### Crystals of four elements: effective electron mass and minimum direct gap

I run PBEsol calculations in SIESTA 5.4.2 for 13 crystals of four elements, and the table shows the resulting effective electron mass and minimum direct gap. The structures come from an earlier relaxation with LDA, not with the method used here. The mean atomic mass is taken from the formula, not from the calculations.

\begin{tabular}{lrrrr}
\hline
crystal & structure & electron mass (mₑ) & minimum direct gap (eV) & mean atomic mass (u) \\
\hline
Hf2SiGeO8 & I-4 & 1.166 & 4.6 & 49 \\
LuTaSi2O8 & I-4m2 & 1.671 & 3.7 & 45 \\
YTaSi2O8 & I-4m2 & 1.721 & 3.6 & 38 \\
HfSiSnO6 & P2 & 0.816 & 3.6 & 47 \\
LaYSc2O6 & Cm & 1.354 & 3.4 & 41 \\
LaLu2YO6 & P-3m1 & 0.443 & 3.2 & 67 \\
Sc2GaInO6 & P-3m1 & 0.290 & 2.3 & 37 \\
Na2Li2TeSe & P4mm & 0.258 & 2.1 & 44 \\
ZrHfTiO6 & P3m1 & 1.532 & 2.1 & 46 \\
ScZnInO4 & R3m & 0.264 & 2.0 & 41 \\
SiGeSn2O8 & I-4 & 0.216 & 1.8 & 39 \\
La2YScO6 & P4/mmm & 0.713 & 1.8 & 51 \\
Y6ScInN8 & C2/m & 0.254 & 0.6 & 50 \\
\hline
\end{tabular}

The minimum direct gap and the effective electron mass mostly go together. A larger minimum direct gap usually comes with a larger effective electron mass. HfSiSnO6 and ZrHfTiO6 go against this: HfSiSnO6 has the larger minimum direct gap (3.6 eV against 2.1 eV), yet its effective electron mass is smaller, 0.816 mₑ against 1.532 mₑ.

The minimum direct gap ranges from 0.6 eV for Y6ScInN8 up to 4.6 eV for Hf2SiGeO8. Averaged over the crystals that contain indium, 3 in all, the minimum direct gap is 1.6 eV. For the rest it is 3.0 eV.